The density and band gap shown here were calculated for 10 crystals that contain selenium with SIESTA at the PBE level.

```
crystal      structure  density (g/cm³)  band gap (eV)
SnPb4Te4Se        Imm2              7.5          0.485
Mg5TeSe3S         Imm2              3.1          1.887
Cs4GaB3Se12         P1              4.1          1.514
TiSe         CsCl type              6.3          0.000
NbSe2F            Amm2              4.1          0.000
In4SeS5             C2              4.8          0.000
MgCd2Se3          P3m1              4.7          1.087
Hg4Se3S             Cm              7.5          0.000
Zn2SeS           F-43m              4.6          1.568
KLiSe           P4/nmm              2.8          2.564
```

A higher density tends to come with a smaller band gap. Compare SnPb4Te4Se and NbSe2F. With 7.5 g/cm³, the density of SnPb4Te4Se is higher than the 4.1 g/cm³ of NbSe2F, yet its band gap, 0.485 eV, is larger than 0.000 eV.

Compared with measurements, PBE tends to give slightly larger volumes and therefore slightly lower densities.